Crystals that contain aluminium: maximum zone-centre phonon frequency without LO shift, Poisson's ratio, volume per atom and bulk modulus

The following table holds calculated maximum zone-centre phonon frequency without LO shift, Poisson's ratio, volume per atom and bulk modulus for 10 crystals that contain aluminium. We run all calculations with MACE-MPA-0 in MACE 0.3.16.

```
crystal        structure  max. phonon at Γ, no LO shift (cm⁻¹)  Poisson's ratio  volume per atom (Å³)  bulk modulus (GPa)
Al9CuAgIr           P4mm                                 316.7             0.42                  15.2                 104
Al5Ag               C2/m                                 258.2             0.38                  16.6                  82
AlCuPt              P3m1                                 334.6             0.35                  14.3                 148
Ti2MnAl2FePt2      P-4m2                                 308.0             0.34                  13.8                 168
AlIn2BSb4          P-4m2                                 374.4             0.33                  29.7                  50
CaMgAl4O8          F-43m                                 794.8             0.33                  10.4                 167
Al3NiCuRu           Amm2                                 350.6             0.32                  13.3                 146
Al4In3As3P4          R3m                                 415.6             0.32                  24.2                  75
TiTaAl2           P4/mmm                                 284.4             0.31                  16.4                 152
MgAl2N2             R-3m                                 634.2             0.30                  11.2                 157
```

Most crystals that have a larger volume per atom show a lower bulk modulus. Compare Ti2MnAl2FePt2 with MgAl2N2: Ti2MnAl2FePt2 has the larger volume per atom, 13.8 Å³ against 11.2 Å³, while its bulk modulus of 168 GPa is higher than the 157 GPa of MgAl2N2. At the top of the range for bulk modulus stands Ti2MnAl2FePt2 with 168 GPa. At the bottom stands AlIn2BSb4 with 50 GPa.